Here are 18 crystals that contain oxygen. Their density and mean nearest-neighbour distance were calculated with PET-OMat-S in UPET 0.3.1. The mean atomic mass column is taken from the formula, not calculated.

```
crystal	density (g/cm³)	mean nearest-neighbour distance (Å)	mean atomic mass (u)
K3LiO2 (Pn-3m)	2.16	2.6923	26.04
Ca5ZnO6 (P2/m)	3.71	2.3454	30.15
ZnO (CsCl type)	6.88	2.3361	40.69
Sc2SeO2 (I4/mmm)	4.43	2.2981	40.18
KBaHf2O6 (Fm-3m)	7.11	2.2679	62.94
Sr2CaTeO6 (C2/m)	5.06	2.1041	43.89
YAgO3 (P6_3cm)	5.79	2.1037	48.95
ZrHf2SnO8 (Cmmm)	7.51	2.0972	57.91
HfSn3O8 (Immm)	7.24	2.0930	55.22
CrAgO2 (R-3m)	6.32	2.0497	47.97
Hf2FeCuO6 (R3)	8.01	2.0446	57.24
Ta2VO6 (P4_2/mnm)	7.80	2.0111	56.54
LiYO2 (P2_1/c)	4.03	1.9988	31.96
NbV2FeO8 (C2/m)	4.78	1.9684	31.55
Li2NbCo3O8 (R-3m)	4.92	1.9362	29.40
CoAs2O6 (P-31m)	5.41	1.8970	33.86
Ta3SbO10 (Amm2)	5.58	1.8895	58.90
YPO4 (P6_222)	3.51	1.6759	30.65
```

The mean atomic mass says little about the mean nearest-neighbour distance here. The mean atomic mass of Ca5ZnO6 and YPO4 is nearly the same, 30.15 u vs 30.65 u, while the mean nearest-neighbour distance is 2.3454 Å vs 1.6759 Å.